Listed here are 12 films with (001) faces that contain oxygen with their ionisation energy, surface energy, mean nearest-neighbour distance and electron affinity. The values were calculated with PBE, using VASP.

\begin{tabular}{lrrrrrr}
\hline
crystal & crystal structure & film & ionisation energy (eV) & surface energy (J/m²) & mean nearest-neighbour distance (Å) & electron affinity (eV) \\
\hline
Na4IrO4(001) & I4/m & 7.1 Å & 3.6 & 0.417 & 2.10 & 3.385 \\
ZrTiO4(001) & P2/c & 10.3 Å & 6.2 & 0.949 & 1.94 & 3.860 \\
MgSiO3(001) & C2/c & 5.0 Å & 5.7 & 1.028 & 1.71 & 2.536 \\
YNbO4(001) & P2/c & 10.6 Å & 7.2 & 0.804 & 1.95 & 3.677 \\
TiO2(001) & I4\_1/amd & 7.3 Å & 6.3 & 1.026 & 1.95 & 4.710 \\
TaNO(001) & P2\_1/c & 5.2 Å & 6.4 & 1.325 & 1.93 & 4.589 \\
MgTa2O6(001) & P4\_2/mnm & 18.5 Å & 7.5 & 1.941 & 1.95 & 4.731 \\
MgZnO2(001) & I4\_1/amd & 4.3 Å & 4.6 & 0.705 & 2.13 & 3.451 \\
La2SO6(001) & C2/c & 8.1 Å & 5.0 & 0.667 & 1.84 & 1.120 \\
SrO(001) & rock salt & 15.6 Å & 3.6 & 0.505 & 2.55 & 1.144 \\
HfO2(001) & rutile & 11.3 Å & 5.5 & 1.880 & 2.02 & 2.009 \\
ScInO3(001) & C2/m & 19.9 Å & 6.4 & 0.720 & 2.09 & 3.802 \\
\hline
\end{tabular}

Crystals with a larger electron affinity tend to have a higher ionisation energy as well, although the relation is not strict. One exception is TiO2(001): its electron affinity of 4.710 eV is larger than the 3.677 eV of YNbO4(001), but its ionisation energy, 6.3 eV, is lower than that of YNbO4(001), 7.2 eV. A further exception is found in Na4IrO4(001) and La2SO6(001). Although the electron affinity of Na4IrO4(001) is larger, at 3.385 eV compared with 1.120 eV, its ionisation energy (3.6 eV) is lower than that of La2SO6(001) (5.0 eV). In this table the largest electron affinity belongs to MgTa2O6(001) (4.731 eV) and the smallest to La2SO6(001) (1.120 eV).